A comparison of elastic constant C11, linear thermal expansion coefficient at 300 K and density of states near the Fermi level in crystals that contain niobium

This section looks at 6 crystals that contain niobium. For each of them, the elastic constant C11, linear thermal expansion coefficient at 300 K and density of states near the Fermi level were calculated with PBEsol, using VASP 6.6.1.

```
crystal,structure,C11 (GPa),linear thermal expansion at 300 K (×10⁻⁶/K),DOS within 0.2 eV of the Fermi level (states/eV per atom)
Ta3Nb,Fm-3m,283.21,6.7,1.352
TiNbRu2,Heusler,322.98,7.6,1.015
Nb2AsC,P6_3/mmc,359.46,5.8,0.361
Nb3Rh,Pm-3n,412.37,5.7,0.770
NbC,WC type,478.20,6.6,0.802
NbRhIr2,P4/mmm,535.92,6.3,0.418
```

There is a general tendency for the linear thermal expansion coefficient at 300 K and the density of states near the Fermi level to rise together, so a larger linear thermal expansion coefficient at 300 K usually comes with a higher density of states near the Fermi level. TiNbRu2 and Ta3Nb go against this tendency. TiNbRu2 has the larger linear thermal expansion coefficient at 300 K of the two (7.6 ×10⁻⁶/K against 6.7 ×10⁻⁶/K), but its density of states near the Fermi level (1.015 states/eV per atom) is lower than that of Ta3Nb (1.352 states/eV per atom).